Computed Poisson's ratio, Young's modulus and volume per atom across crystals of three elements

Here we present Poisson's ratio, Young's modulus and volume per atom for 6 crystals of three elements, all calculated with r2SCAN+rVV10 in VASP.

| crystal | Poisson's ratio | Young's modulus (GPa) | volume per atom (Å³) |
|---|---|---|---|
| Ga3P2N (P3m1) | 0.2633 | 149.83 | 17.1 |
| PtSnS4 (P3m1) | 0.2458 | 65.55 | 21.2 |
| Lu2MgAl (Heusler) | 0.2242 | 105.17 | 22.8 |
| Mg2SeS (P-4m2) | 0.3488 | 51.43 | 24.1 |
| KMnBi (P4/nmm) | 0.2606 | 37.25 | 30.6 |
| GaIn3Sb4 (P-43m) | 0.2830 | 60.77 | 33.2 |

The Young's modulus and the volume per atom broadly move in opposite directions: where the Young's modulus is higher, the volume per atom is mostly smaller. For Lu2MgAl and PtSnS4 the pattern is reversed: Lu2MgAl leads in Young's modulus (105.17 GPa against 65.55 GPa), yet its volume per atom is larger (22.8 Å³ against 21.2 Å³). Among these crystals, GaIn3Sb4 has the largest volume per atom (33.2 Å³) and Ga3P2N the smallest (17.1 Å³).